LDA calculations in CP2K 2026.2 supplied the transverse speed of sound, density, formation energy and shear modulus of the 10 crystals that contain zirconium in the following table.

| crystal | structure | transverse speed of sound (km/s) | density (g/cm³) | formation energy (eV/atom) | shear modulus (GPa) |
|---|---|---|---|---|---|
| ZrTiCo2Bi2 | P-4m2 | 2.4 | 10.339 | -0.3898 | 61.7 |
| ZrNi3 | Cu3Au type | 2.9 | 9.088 | -0.4673 | 77.5 |
| ZrSiTe | P4/nmm | 2.7 | 6.674 | -0.8871 | 49.5 |
| ZrO2 | fluorite | 4.3 | 6.452 | -3.8087 | 120.2 |
| ZrTiCo2P2 | P-4m2 | 4.0 | 6.436 | -1.0863 | 104.4 |
| ZrSe2 | P2_1/c | 2.2 | 6.209 | -1.3191 | 30.4 |
| ZrSi | Pnma | 4.2 | 5.854 | -1.0193 | 103.3 |
| ZrSi | rock salt | 3.2 | 5.321 | -0.7704 | 53.2 |
| ZrSiS | P4/nmm | 4.5 | 5.169 | -1.4507 | 104.3 |
| ZrTiAl6 | I4mm | 4.8 | 3.974 | -0.4850 | 92.6 |

No crystal in the table exceeds ZrO2 in shear modulus (120.2 GPa), and none falls below ZrSe2 (30.4 GPa). The shear modulus and the transverse speed of sound broadly go together: crystals whose shear modulus is higher mostly have a higher transverse speed of sound. A departure from this is found for ZrTiCo2P2 and ZrTiAl6. Although the shear modulus of ZrTiCo2P2 is higher (104.4 GPa versus 92.6 GPa), its transverse speed of sound is lower (4.0 km/s versus 4.8 km/s).